**Crystals that contain bismuth: calculated volume per atom, density and formation energy**

The table below lists the volume per atom, density and formation energy of 9 crystals that contain bismuth, all calculated with PET-MAD-S 1.6 in UPET 0.3.1.

| crystal | volume per atom (Å³) | density (g/cm³) | formation energy (eV/atom) |
|---|---|---|---|
| In3Bi (Fm-3m) | 28.05 | 8.190 | 0.049 |
| Bi4Te2Se (R-3m) | 34.25 | 8.104 | -0.255 |
| BiSb (P2/c) | 34.29 | 8.009 | 0.001 |
| B2BiAs (P-4m2) | 16.93 | 7.493 | 0.440 |
| Ga2InBi3 (P3m1) | 34.16 | 7.139 | -0.036 |
| GeBi2Te4 (I-4m2) | 33.69 | 7.048 | -0.066 |
| Ga4BiSb3 (P-43m) | 29.71 | 5.960 | -0.180 |
| Li6BiSb (P-6m2) | 20.25 | 3.816 | -0.687 |
| K3Bi (P6_3/mmc) | 43.46 | 3.117 | -0.437 |

The formation energy and the density mostly rose together: crystals with a higher formation energy generally showed a higher density. Comparing Ga2InBi3 with Bi4Te2Se went against the tendency: the formation energy of Ga2InBi3 was higher (-0.036 eV/atom against -0.255 eV/atom), yet its density was lower (7.139 g/cm³ against 8.104 g/cm³). The highest density in the table was found for In3Bi (8.190 g/cm³), the lowest density for K3Bi (3.117 g/cm³).